Here are the density and density of states near the Fermi level I got for 12 crystals that contain thorium. All values were calculated in VASP with MS2.

| crystal | structure | density (g/cm³) | DOS within 0.2 eV of the Fermi level (states/eV per atom) |
|---|---|---|---|
| ThGa2Ru2 | I4/mmm | 10.744 | 0.416 |
| ThPd2H2 | P6/mmm | 11.201 | 0.429 |
| ThRu2Ge2 | I4/mmm | 10.756 | 0.452 |
| ThN | rock salt | 12.109 | 0.459 |
| ThRu2Sn2 | I4/mmm | 10.579 | 0.462 |
| ThRu2Si2 | I4/mmm | 9.641 | 0.467 |
| ThCu2H2 | P6/mmm | 10.089 | 0.471 |
| ThC | rock salt | 10.815 | 0.472 |
| ThRu2Pb2 | I4/mmm | 12.720 | 0.494 |
| ThNi2H2 | P6/mmm | 10.603 | 0.568 |
| ThS | rock salt | 9.601 | 0.598 |
| ThCo2H2 | P6/mmm | 10.791 | 0.648 |

Across these crystals, knowing the density told little about the density of states near the Fermi level. In terms of density, ThRu2Pb2 was at the top with 12.720 g/cm³ and ThS at the bottom with 9.601 g/cm³.